**Crystals that contain antimony and their band gaps**

We calculated the band gaps of 11 crystals that contain antimony with HSE06 in VASP. The results are collected in the table below. The structures used here are not relaxed with the same method. They were relaxed earlier with PBEsol. The column with the mean atomic mass was not calculated. It is obtained from the formula of each crystal.

| crystal | structure | band gap (eV) | mean atomic mass (u) |
|---|---|---|---|
| Fe2SbSe | P-6m2 | 0.00 | 78.11 |
| CuSbSe2 | P3m1 | 0.00 | 85.81 |
| Zn3Sb2 | Pn-3m | 0.00 | 87.93 |
| Hf3Sb2S3 | P-62m | 0.00 | 109.40 |
| Sc4PdPt3Sb4 | P-43m | 0.76 | 113.21 |
| KSbO3 | Pnma | 0.79 | 41.77 |
| GaInSbP | I2_12_12_1 | 1.11 | 84.32 |
| Al6Sb3As2P | Pmm2 | 1.16 | 59.00 |
| B2SbAs | R3m | 1.29 | 54.58 |
| Al3SbAs2 | I-4m2 | 1.87 | 58.76 |
| K4Mg4Sb3As | I4mm | 1.96 | 57.82 |

When the crystals are compared by mean atomic mass, those with a higher mean atomic mass mostly have a smaller band gap. Al3SbAs2 and KSbO3 do not follow this tendency. Al3SbAs2 has the higher mean atomic mass (58.76 u against 41.77 u), but its band gap is larger (1.87 eV against 0.79 eV). If we take the 4 crystals that contain arsenic, their average band gap is 1.57 eV. The remaining crystals average 0.38 eV. Although CuSbSe2 and GaInSbP are almost equal in mean atomic mass (85.81 u, 84.32 u), they differ clearly in band gap (0.00 eV, 1.11 eV).

These calculations say nothing about whether every crystal listed can actually be made. Some are known only from calculations.